### Elastic constant C33 and mean nearest-neighbour distance of crystals of space group P3m1 from calculation

Calculations with VASP at the PBE level yielded the elastic constant C33 and mean nearest-neighbour distance reported below for 13 crystals of space group P3m1.

```
crystal    C33 (GPa)  mean nearest-neighbour distance (Å)
CsAu3PCl         8.7                                 2.59
Pb2SbCl         22.1                                 3.07
CuAgCl2         66.0                                 2.39
Pb3TeSeS        66.6                                 3.09
MgHgSe2         70.8                                 2.64
MgCd3Se4        73.2                                 2.65
MgZnSe2         90.0                                 2.51
Be2HgTe2S      124.5                                 2.37
Al2GaAs3       133.1                                 2.48
Mg3ZnO4        198.6                                 1.99
AlBAs2         230.3                                 2.20
AlGaIn2N4      294.8                                 2.01
TiSi3C4        438.1                                 1.92
```

Of all entries, Pb3TeSeS shows the largest mean nearest-neighbour distance, 3.09 Å, and TiSi3C4 the smallest, 1.92 Å. A lower elastic constant C33 is mostly found in crystals whose mean nearest-neighbour distance is larger. Not all pairs follow the trend. For Pb3TeSeS, the mean nearest-neighbour distance is larger than for CsAu3PCl (3.09 Å against 2.59 Å), while the elastic constant C33 of Pb3TeSeS (66.6 GPa) is higher than that of CsAu3PCl (8.7 GPa).

It should be kept in mind that calculations of this kind leave open whether every one of these crystals can be made, as some exist only on paper.